Calculated density of states near the Fermi level and defect formation energy for point defects in crystals that contain germanium

For 15 point defects in crystals that contain germanium the table gives density of states near the Fermi level and defect formation energy, each value calculated at the PBEsol level with the unnamed plane-wave code.

| crystal | crystal structure | defect | DOS within 0.4 eV of the Fermi level (states/eV per atom) | defect formation energy (eV) |
|---|---|---|---|---|
| Si2Ge9C | P3m1 | Ge vacancy (site 2 of 9), cell of 47 atoms | 0.188 | 2.479 |
| CoIrSiGe | P2_1 | Ge-on-Si antisite, cell of 32 atoms | 0.444 | 0.762 |
| CuGeAsSe | R3m | Se interstitial, cell of 29 atoms | 0.312 | 1.667 |
| Si3GeSn | R3m | Si vacancy (site 1 of 6), cell of 29 atoms | 0.192 | 2.561 |
| GaFe3Ge2 | P6/mmm | Fe vacancy, cell of 35 atoms | 0.645 | 1.421 |
| SiGe2Sn | R3m | F interstitial, cell of 33 atoms | 0.102 | -2.102 |
| Pd5GeSn | P4/mmm | Pd vacancy (11-fold site), cell of 27 atoms | 0.243 | 1.508 |
| W3Si5Ge | Fmm2 | O interstitial, cell of 28 atoms | 0.203 | 1.563 |
| Ni8Ge | I4/mmm | Ni vacancy (next to 1 Ge and 11 Ni), cell of 26 atoms | 1.502 | 1.564 |
| CoPt3Si2Ge2 | Pm | Pt-on-Co antisite, cell of 32 atoms | 0.267 | -0.092 |
| Zr3Ti3SiGe2 | P-62m | Ge vacancy, cell of 26 atoms | 0.777 | 4.326 |
| Si5GeSnPb | Cm | Sn vacancy, cell of 31 atoms | 0.270 | 1.451 |
| Ti2Si3Ge | C2 | Ti vacancy (next to 2 Ge and 8 Si), cell of 35 atoms | 0.408 | 3.826 |
| ZnNi2Ge | Heusler | Ni-on-Zn antisite, cell of 32 atoms | 0.530 | -0.003 |
| W5Si6Ge4 | Cm | Ge vacancy (site 1 of 4), cell of 29 atoms | 0.321 | 1.629 |

If you run down the column, the Ni vacancy in Ni8Ge has the highest density of states near the Fermi level at 1.502 states/eV per atom, and the F interstitial in SiGe2Sn has the lowest at 0.102 states/eV per atom. As far as this table goes, the density of states near the Fermi level and the defect formation energy have no clear connection. The mean density of states near the Fermi level is 0.317 states/eV per atom for the 10 crystals that contain silicon and 0.646 states/eV per atom for all the rest.

We treat the defects as neutral, and the energies refer to exchanging atoms with the pure elements.